### Films that contain mercury compared by band gap and surface energy

The table below lists the band gap and surface energy of 9 films that contain mercury. All values were calculated with PBEsol in Quantum ESPRESSO 7.5.

| crystal | crystal structure | film | band gap (eV) | surface energy (J/m²) |
|---|---|---|---|---|
| ZnCdHgS3(11-20) | P3m1 | 6.0 Å | 1.54 | 0.37 |
| HgS(110) | zinc blende | 4.2 Å | 1.16 | 0.18 |
| HgTe(10-10) | P3_121 | 10.4 Å | 0.34 | 0.29 |
| HgSnN2(11-20) | R3m | 3.6 Å | 0.82 | 0.69 |
| Cd2HgSeS2(11-20) | P3m1 | 4.2 Å | 1.70 | 0.27 |
| Cd4HgSe4S(11-20) | R3m | 8.6 Å | 1.15 | 0.30 |
| Cd2HgTe2Se(11-20) | P3m1 | 9.0 Å | 1.02 | 0.22 |
| Mg2Cd2HgS5(11-20) | R3m | 8.2 Å | 1.75 | 0.45 |
| ZnHgSe2(10-10) | P6_3mc | 3.6 Å | 0.91 | 0.23 |

In this table, the band gap and the surface energy are not related in any clear way. If you take only the 4 crystals that contain selenium, their surface energy averages 0.26 J/m², compared with 0.40 J/m² for the rest.